Elastic constant C13 and elastic constant C33 for a set of crystals that contain strontium

This table gives calculated values of elastic constant C13 and elastic constant C33 for 14 crystals that contain strontium. The calculations were done with MACE-MPA-0 in MACE. The mean atomic mass in the table is not a result of the calculations. It follows directly from the chemical formula.

| crystal | structure | C13 (GPa) | C33 (GPa) | mean atomic mass (u) |
|---|---|---|---|---|
| SrNbAl2O6 | P-3m1 | 130 | 306.6 | 33 |
| SrHfAl2O6 | P-3m1 | 128 | 302.1 | 42 |
| Sr2HfMnO6 | P4/mmm | 71 | 298.6 | 50 |
| BaSrPb2O6 | P4/mmm | 54 | 209.1 | 74 |
| Na2SrSnO4 | P-6m2 | 27 | 141.7 | 40 |
| Sr4N2O | I4/mmm | 18 | 139.6 | 56 |
| Sr2TiRuS6 | I4/m | 63 | 124.7 | 52 |
| Sr2HgB2O6 | R-3m | 51 | 119.0 | 45 |
| SrCaSb4O12 | P-31m | 44 | 106.7 | 45 |
| SrHfZn2 | P4/mmm | 33 | 105.6 | 99 |
| Sr4AuPt3As4 | P6_3/mmc | 33 | 92.1 | 119 |
| SrPd4O8 | R-3m | 59 | 86.6 | 49 |
| SrMnS3 | P6_3mc | 21 | 66.4 | 48 |
| SrPI | I4mm | 0 | 28.1 | 82 |

The elastic constant C13 and the elastic constant C33 tend to rise together in this table, although not without exception. Not every pair follows this. The elastic constant C33 of SrPd4O8 (86.6 GPa) is lower than that of Na2SrSnO4 (141.7 GPa), even though SrPd4O8 has a higher elastic constant C13, 59 GPa against 27 GPa. If we pick out the 9 crystals that contain oxygen, their average elastic constant C33 is 190.0 GPa. For the others, it is 83.4 GPa.